**Work function and density of states near the Fermi level for films with (100) faces that contain silicon**

Below are 19 films with (100) faces that contain silicon with their work function and density of states near the Fermi level. Each value was computed in Quantum ESPRESSO 7.5 at the PBEsol level. Geometry relaxation was done separately, using PBE.

| crystal | crystal structure | film | work function (eV) | DOS within 0.2 eV of the Fermi level (states/eV per atom) |
|---|---|---|---|---|
| PtSi(100) | Pnma | 11.3 Å | 5.044 | 0.3 |
| ZrNiSi2(100) | Pmn2_1 | 7.7 Å | 4.090 | 0.4 |
| NiPdSi2(100) | P2_1 | 13.6 Å | 4.883 | 0.4 |
| NiPtSi2(100) | Pmn2_1 | 10.6 Å | 4.951 | 0.4 |
| Pd2SiGe(100) | Pmn2_1 | 3.5 Å | 4.813 | 0.4 |
| Ni2SiGe(100) | P2_1 | 9.3 Å | 4.662 | 0.4 |
| HfIrSi2(100) | Pmn2_1 | 8.1 Å | 4.557 | 0.4 |
| CoCuSi2(100) | Pmn2_1 | 10.2 Å | 4.655 | 0.5 |
| TiNiSi2(100) | Pmn2_1 | 7.6 Å | 4.370 | 0.5 |
| LaRhSi3(100) | I4mm | 8.6 Å | 4.031 | 0.5 |
| TiSi(100) | Pnma | 16.3 Å | 3.003 | 0.5 |
| VReSi4(100) | C2/m | 11.6 Å | 4.520 | 0.6 |
| TiIrSi2(100) | Pmn2_1 | 7.9 Å | 4.753 | 0.6 |
| BaCa2Si3(100) | – | 8 Å, Ca at the surface | 3.555 | 0.7 |
| BaSr2Si3(100) | – | 8 Å, Sr at the surface | 3.397 | 0.8 |
| BaSi(100) | – | 8 Å, Ba at the surface | 3.100 | 0.9 |
| Zr3Si2(100) | – | 11 Å, Si at the surface | 3.607 | 1.0 |
| Zr9Si4As2(100) | – | 11 Å, As at the surface | 3.755 | 1.0 |
| BaY2Si3(100) | – | 8 Å, Y at the surface | 3.851 | 1.1 |

A larger work function usually goes with a lower density of states near the Fermi level in this table. The trend fails for TiIrSi2(100) against ZrNiSi2(100). Work function: 4.753 eV and 4.090 eV. Density of states near the Fermi level: 0.6 states/eV per atom and 0.4 states/eV per atom. The density of states near the Fermi level of TiIrSi2(100) is higher despite the larger work function. The same break in the trend appears for BaY2Si3(100) and TiSi(100). The work function of BaY2Si3(100) (3.851 eV) is larger than that of TiSi(100) (3.003 eV). Even so, the density of states near the Fermi level of BaY2Si3(100) (1.1 states/eV per atom) is higher than that of TiSi(100) (0.5 states/eV per atom).